The following table summarises calculated elastic constant C12, lattice parameter a, density and shear modulus for 9 crystals with the cubic Laves structure, obtained with PBEsol in CP2K.

| crystal | C12 (GPa) | a (Å) | density (g/cm³) | shear modulus (GPa) |
|---|---|---|---|---|
| HfW2 | 176.7 | 7.5512 | 16.851 | 101.3 |
| ZrW2 | 173.8 | 7.5980 | 13.899 | 90.9 |
| Au2Bi | 107.7 | 7.9821 | 15.748 | 28.3 |
| ZrCd2 | 68.0 | 7.9456 | 8.370 | 46.3 |
| ZrAl2 | 49.4 | 7.4775 | 4.613 | 97.7 |
| ScAl2 | 37.7 | 7.5552 | 3.047 | 73.6 |
| LuAl2 | 36.3 | 7.6855 | 6.699 | 67.6 |
| YAl2 | 33.7 | 7.8319 | 3.951 | 63.5 |
| LaAl2 | 31.3 | 8.1177 | 4.790 | 48.0 |

Among all entries, the highest shear modulus is found for HfW2 and the lowest shear modulus for Au2Bi, with values of 101.3 GPa and 28.3 GPa respectively. The lattice parameter a and the shear modulus broadly move in opposite directions. Where the lattice parameter a is larger, the shear modulus is usually lower. Comparing HfW2 with ZrAl2 shows a departure from the tendency: HfW2 has the larger lattice parameter a (7.5512 Å versus 7.4775 Å) but the higher shear modulus (101.3 GPa versus 97.7 GPa). A steady fall of the shear modulus is seen in ScAl2 73.6 GPa, YAl2 63.5 GPa, LaAl2 48.0 GPa, a series whose members differ only in one element taken from successive rows of the same group.